### Distance to the site's neighbours and change in volume per atom of point defects in crystals that contain nitrogen

Below you find the distance to the site's neighbours and change in volume per atom of 10 point defects in crystals that contain nitrogen. None of these values were measured. They were calculated with PBE in Quantum ESPRESSO.

```
crystal     crystal structure                                                                defect  mean distance to neighbours (Å)  change in volume (%)
YScAlN3                  P3m1                                                              8.33% Se                           2.5248                 5.635
TaN                  P6_3/mmc                                            In-doped, cell of 32 atoms                           2.3963                 1.523
YSc2N3                   C2/m                                             C-doped, cell of 24 atoms                           2.3664                 0.855
YScN2                    C2/m                                                              12.5% Ti                           2.2388                -2.709
Zr2HfTiN4                Cmmm                                                               6.25% C                           2.2344                 0.415
YAl2N3                  P-3m1                                            Zr-doped, cell of 24 atoms                           2.2124                 3.012
ScAl2In3N6               P3m1                                             O-doped, cell of 48 atoms                           2.1740                 0.661
GaAlN2                   P3m1                                            In-doped, cell of 36 atoms                           2.1171                 1.869
Al2GaInN4                  Pm                                                                 25% C                           2.0576                 3.662
MgGeN2                   P3m1  Sb-doped, −0.5% biaxial strain in the (0001) plane, cell of 36 atoms                           1.9438                 0.776
```

The distance to the site's neighbours is largest for YScAlN3 with 8.33% Se. Its value is 2.5248 Å. The distance to the site's neighbours is smallest for Sb-doped MgGeN2. Its value is 1.9438 Å. Next, compare the distance to the site's neighbours with the change in volume per atom. In this table, the two show no clear relation. Now split the table into two groups. 4 crystals contain yttrium. Their mean distance to the site's neighbours is 2.3356 Å. The remaining crystals have a mean distance to the site's neighbours of 2.1539 Å.